### Crystals that contain platinum: Poisson's ratio and mean nearest-neighbour distance

Each row is one of 14 crystals that contain platinum. The columns give the Poisson's ratio and mean nearest-neighbour distance. These were calculated in the unnamed plane-wave code with PBE+D3(BJ).

| crystal | structure | Poisson's ratio | mean nearest-neighbour distance (Å) |
|---|---|---|---|
| PtS2 | CdI2 type | 0.184 | 2.3948 |
| ZrHf2PtS8 | P-1 | 0.223 | 2.4770 |
| PtSnS4 | P2/m | 0.226 | 2.4299 |
| TiPtS4 | P2/m | 0.234 | 2.4078 |
| TiPtSe2S2 | Pm | 0.240 | 2.4164 |
| PtSe2 | CdI2 type | 0.242 | 2.5262 |
| PtSnS4 | P3m1 | 0.245 | 2.4839 |
| HfPt3S8 | C2/m | 0.254 | 2.4102 |
| PtMoTe2Se2 | P3m1 | 0.255 | 2.6058 |
| TiPtSe2S2 | P2/m | 0.260 | 2.4569 |
| PtTe2 | CdI2 type | 0.262 | 2.7067 |
| PtTeSe | P3m1 | 0.265 | 2.6105 |
| ZrPtS4 | C2/m | 0.298 | 2.4425 |
| PtSnTe4 | P3m1 | 0.350 | 2.8376 |

Crystals with a higher Poisson's ratio mostly have a larger mean nearest-neighbour distance. One exception is HfPt3S8. It has a higher Poisson's ratio than ZrHf2PtS8 (0.254 against 0.223), but a smaller mean nearest-neighbour distance (2.4102 Å against 2.4770 Å). The largest value of the mean nearest-neighbour distance is 2.8376 Å, for PtSnTe4. The smallest is 2.3948 Å, for PtS2. Consider PtS2 2.3948 Å, PtSe2 2.5262 Å, PtTe2 2.7067 Å. One element goes down a group from each crystal to the next. The mean nearest-neighbour distance rises every time.